### Elastic constant C11 and volume per atom of crystals of space group R-3m that contain nitrogen

Listed here are the elastic constant C11 and volume per atom of 9 crystals of space group R-3m that contain nitrogen. All values were obtained from PET-OMat-S calculations run in UPET 0.3.1.

| crystal | C11 (GPa) | volume per atom (Å³) |
|---|---|---|
| Si5PbN8 | 532.8 | 9.617 |
| V5C2N3 | 489.6 | 8.880 |
| Hf3Nb2N5 | 418.0 | 11.412 |
| Zr3V2CN4 | 401.9 | 10.906 |
| Hf2Ta3N5 | 399.2 | 11.114 |
| ZrTa2Nb2N5 | 393.3 | 11.164 |
| Hf3Sn3N8 | 298.3 | 13.510 |
| Zr3Ge3N8 | 267.1 | 12.197 |
| Al2TeN | 105.2 | 15.748 |

Where a crystal has a higher elastic constant C11 than another, its volume per atom is in most cases smaller. An exception is found for Hf3Nb2N5 and Hf2Ta3N5: Hf3Nb2N5 has the higher elastic constant C11 of the two (418.0 GPa against 399.2 GPa), yet its volume per atom is larger (11.412 Å³ against 11.114 Å³). The highest elastic constant C11 in the table is found for Si5PbN8 (532.8 GPa), and the lowest elastic constant C11 for Al2TeN (105.2 GPa).